**Calculated minimum direct gap, ionisation energy and electron affinity of films that contain oxygen**

Listed below are 8 films that contain oxygen with their minimum direct gap, ionisation energy and electron affinity. All values were calculated with HSE06@PBE, using GPAW. Geometries come from an earlier relaxation with PBEsol.

\begin{tabular}{lrrrrr}
\hline
crystal & crystal structure & film & minimum direct gap (eV) & ionisation energy (eV) & electron affinity (eV) \\
\hline
CO2(0001) & P3\_221 & 7.7 Å & 7.8 & 10.6 & 3.050 \\
SrWO4(001) & I4\_1/a & 11.8 Å & 6.3 & 8.4 & 2.144 \\
SiO2(0001) & P3\_221 & 7.3 Å & 5.6 & 9.9 & 4.337 \\
Sr2ZrHfO6(100) & I4/m & 5.7 Å & 5.3 & 6.5 & 1.407 \\
ZrHfO4(010) & – & 10 Å, O at the surface & 5.3 & 8.2 & 3.008 \\
Li2O(111) & antifluorite & 15.9 Å & 4.3 & 5.2 & 0.886 \\
GeO2(101) & rutile & 7.3 Å & 3.5 & 8.7 & 5.181 \\
Bi2SeO2(101) & I4/mmm & 11.1 Å & 2.2 & 5.1 & 2.988 \\
\hline
\end{tabular}

As a rule, though with exceptions, a crystal with a higher ionisation energy here also has a larger electron affinity. One exception: CO2(0001) has a higher ionisation energy than GeO2(101), 10.6 eV against 8.7 eV, but a smaller electron affinity, 3.050 eV against 5.181 eV. Li2O(111) and Bi2SeO2(101) have nearly the same ionisation energy (5.2 eV and 5.1 eV) but clearly different electron affinity: 0.886 eV against 2.988 eV.